Here we have 10 films that contain molybdenum, and for each one the work function and density of states near the Fermi level were calculated with PBE, using CP2K. All crystal structures had been relaxed with LDA before these calculations were run.

| crystal | crystal structure | film | work function (eV) | DOS within 0.2 eV of the Fermi level (states/eV per atom) |
|---|---|---|---|---|
| MoSi2(001) | I4/mmm | 15.6 Å | 4.5 | 0.23 |
| TiMoN2(10-10) | P-3m1 | 12.2 Å | 4.1 | 0.43 |
| Nb2MoN3(100) | Cmcm | 13.1 Å | 3.9 | 0.44 |
| HfMoCN(11-20) | P3m1 | 8.8 Å | 3.9 | 0.56 |
| VMoN2(11-20) | P6_3/mmc | 6.9 Å | 3.9 | 0.59 |
| Mo2P2O(0001) | R-3m | 12.4 Å | 4.9 | 0.74 |
| Ni3Mo(100) | Pmmn | 4.1 Å | 5.0 | 0.80 |
| TaMo4(010) | Fmmm | 8.9 Å | 4.4 | 0.88 |
| W2Mo(110) | Cmme | 3.8 Å | 4.2 | 1.05 |
| WMo2(10-10) | CdI2 type | 3.8 Å | 4.1 | 1.05 |

As far as this table goes, the density of states near the Fermi level and the work function have no clear connection. Averaged over the 4 crystals that contain nitrogen, the density of states near the Fermi level is 0.51 states/eV per atom. For the remaining ones it is 0.79 states/eV per atom.